**Calculated values of minimum optical phonon frequency, density and mean nearest-neighbour distance across crystals of two elements**

Using the unnamed code at the PBEsol level, we calculated the minimum optical phonon frequency, density and mean nearest-neighbour distance of 9 crystals of two elements. The results are tabulated below.

| crystal | structure | min. optical phonon at Γ (cm⁻¹) | density (g/cm³) | mean nearest-neighbour distance (Å) |
|---|---|---|---|---|
| LiMg7 | P-6m2 | 102 | 1.67 | 3.117 |
| Nb8In | I4/mmm | 87 | 8.82 | 2.811 |
| Al5Ru | Pmmm | 131 | 4.38 | 2.609 |
| Zn2Ag | I4/mcm | -34 | 8.02 | 2.596 |
| Al5Ru | I4/mcm | 134 | 3.98 | 2.554 |
| V6Mo | R-3 | 161 | 7.18 | 2.531 |
| FeNi2 | I4/mmm | 185 | 9.02 | 2.463 |
| Hf3N4 | Fd-3m | 63 | 10.76 | 2.103 |
| SiO2 | P2_1/c | 21 | 2.55 | 1.615 |

Within this set, knowing the mean nearest-neighbour distance of a crystal says little about its minimum optical phonon frequency. In terms of minimum optical phonon frequency, the extremes are FeNi2 (185 cm⁻¹) and Zn2Ag (-34 cm⁻¹). For Zn2Ag, the mean nearest-neighbour distance is 2.596 Å and the minimum optical phonon frequency -34 cm⁻¹. For Al5Ru (I4/mcm), the figures are 2.554 Å and 134 cm⁻¹, so a similar mean nearest-neighbour distance comes with a clearly different minimum optical phonon frequency.

In the table of phonon frequencies, negative entries stand for imaginary frequencies. Any such entry means that the structure is not stable as given.